For 11 crystals of space group Pm we calculated the formation energy, Young's modulus and density with PET-OMAD-S, using UPET 0.3.1. The results are collected in the table below. The mean atomic mass is not a calculated quantity but follows directly from the chemical formula.

```
crystal        formation energy (eV/atom)  Young's modulus (GPa)  density (g/cm³)  mean atomic mass (u)
Ti3PtGe4                          -0.5435                  107.9              8.3                    79
Ti5Pt3Si8                         -0.6802                  125.3              7.6                    66
Ag3AuHg4Te4I4                     -0.1886                   19.1              7.3                   146
TiPd3Si3Ge                        -0.5339                  129.1              7.3                    66
ZnIn2SnN4                         -0.0121                  145.1              6.7                    59
AlGaIn6N8                         -0.2077                  148.8              6.5                    56
ZnGa2SnN4                         -0.3005                  204.0              6.4                    47
ZnAl2SnN4                         -0.7178                  215.6              5.1                    37
Al4Ga3In3Sb10                     -0.0970                   63.6              5.1                    94
Mg3CdHgSe4S                       -0.9012                   36.5              4.6                    73
AlGa2In5P8                        -0.2756                   85.7              4.4                    62
```

The Young's modulus broadly decreases as the mean atomic mass increases across the table. The comparison of Ti5Pt3Si8 with AlGa2In5P8 runs counter to this trend. Although Ti5Pt3Si8 has the higher mean atomic mass of the two (66 u against 62 u), its Young's modulus is higher (125.3 GPa against 85.7 GPa). Crystals that contain tin, of which there are 3, show a mean Young's modulus of 188.2 GPa, against 89.5 GPa for the rest of the table.